**Table of effective electron mass and effective hole mass for crystals of four elements**

Calculations with LDA in GPAW were carried out for 11 crystals of four elements, and the resulting effective electron mass and effective hole mass are collected below. All calculations were performed on structures relaxed with HSE06. The mean atomic mass is not a result of the calculations but follows from the formula.

| crystal | mean atomic mass (u) | electron mass (mₑ) | hole mass (mₑ) |
|---|---|---|---|
| ZnAlSbTe (R3m) | 85 | 0.09 | 0.17 |
| Au2SiPbS4 (I222) | 95 | 0.54 | 0.74 |
| BeAg2SnS4 (I-4) | 59 | 0.15 | 0.44 |
| AlGaIn3P5 (C222_1) | 60 | 0.08 | 0.18 |
| Al3GaAs2P2 (P-1) | 45 | 0.25 | 0.34 |
| AlGa2As2P (Imm2) | 58 | 0.08 | 0.17 |
| Li8GeSnO8 (Amm2) | 21 | 0.59 | 1.53 |
| AlGa3As2P2 (P-1) | 56 | 0.20 | 0.20 |
| ZnGaCuS3 (Cm) | 49 | 0.12 | 0.36 |
| AlGa3In6P10 (C2) | 62 | 0.07 | 0.16 |
| ZnAlPS (R3m) | 39 | 0.19 | 0.35 |

A general tendency is seen: as the effective electron mass becomes larger, the effective hole mass mostly becomes larger too. The tendency does not hold for Al3GaAs2P2 compared with BeAg2SnS4. With effective electron mass values of 0.25 mₑ and 0.15 mₑ, their effective hole masses are 0.34 mₑ and 0.44 mₑ, so the effective hole mass of Al3GaAs2P2 is smaller. If the table is divided, the 7 crystals that contain aluminium give a mean effective electron mass of 0.14 mₑ, and the others give 0.35 mₑ. The largest effective electron mass in the table is found for Li8GeSnO8 (0.59 mₑ), the smallest for AlGa3In6P10 (0.07 mₑ).